The following table covers 14 point defects in crystals that contain yttrium and gives their substitution energy, distance to the site's neighbours and change in volume per atom as calculated with MACE-MPA-0+D3(BJ) in MACE 0.3.16.

```
crystal	crystal structure	defect	substitution energy (eV)	mean distance to neighbours (Å)	change in volume (%)
Cs2LiYCl6	Fm-3m	Rb-doped, cell of 40 atoms	0.2	3.6611	-0.636
Y2NiPdBi2	R3m	Co-doped, cell of 24 atoms	0.7	2.7887	-0.254
YPtSb	half-Heusler	Sc-doped, cell of 24 atoms	0.2	2.7345	-1.229
Y2ScInN4	I-4m2	Si-doped, cell of 32 atoms	4.7	2.5551	4.024
Y2CdS4	spinel	In-doped, cell of 28 atoms	0.4	2.5231	-0.636
Y2Sc3In2N7	Imm2	Pb-doped, cell of 28 atoms	1.6	2.4575	2.262
YGa4InN6	P3m1	As-doped, cell of 36 atoms	1.2	2.4306	3.994
Y3AlN4	R-3m	C-doped, cell of 32 atoms	3.9	2.4191	0.884
YSc2N3	P2/m	O-doped, cell of 24 atoms	-3.4	2.3453	-0.648
YScAlN3	P3m1	O-doped, cell of 24 atoms	-3.3	2.3142	-0.754
YSc3Al2N6	C2	Sn-doped, cell of 36 atoms	2.6	2.2401	1.315
YTaO4	P2_1	H-doped, cell of 24 atoms	4.7	2.1059	-0.622
YGaO3	Pnma	Zn-doped, cell of 40 atoms	2.3	2.0807	0.655
YAl3N4	P3m1	C-doped, cell of 32 atoms	3.8	1.9697	0.684
```

In general, where the change in volume per atom is larger, the substitution energy is higher too. One exception is As-doped YGa4InN6 compared with H-doped YTaO4. Its change in volume per atom is larger (3.994 % against −0.622 %), while its substitution energy is lower (1.2 eV against 4.7 eV). The change in volume per atom hardly separates Si-doped Y2ScInN4 (4.024 %) from As-doped YGa4InN6 (3.994 %), while the substitution energy does: 4.7 eV against 1.2 eV. The defects carry no charge. Their energies assume that atoms are exchanged with the pure elements.